Using VASP with PBEsol, I calculated the surface energy and mean nearest-neighbour distance of 7 films with (11-20) faces, as listed below.

```
crystal          crystal structure   film  surface energy (J/m²)  mean nearest-neighbour distance (Å)
ZrRuN2(11-20)                 R-3m  4.9 Å                   3.18                                2.117
CoAgO2(11-20)                 R-3m  7.1 Å                   1.54                                1.905
Ca2N(11-20)                   R-3m  5.3 Å                   0.95                                2.229
Hf2P2S(11-20)                P-3m1  7.5 Å                   0.74                                2.421
AuSnBi(11-20)                 P3m1  6.3 Å                   0.63                                2.806
AlGaBSb3(11-20)               P3m1  8.3 Å                   0.50                                2.450
ZnCdHgS3(11-20)               P3m1  8.0 Å                   0.32                                2.381
```

Of all the crystals in the table, ZrRuN2(11-20) came out with the highest surface energy, 3.18 J/m², while ZnCdHgS3(11-20) came out with the lowest surface energy, 0.32 J/m². There was a general tendency for a larger mean nearest-neighbour distance to go with a lower surface energy. One exception was AuSnBi(11-20): its mean nearest-neighbour distance was larger than that of ZnCdHgS3(11-20) (2.806 Å against 2.381 Å), yet its surface energy was higher (0.63 J/m² against 0.32 J/m²).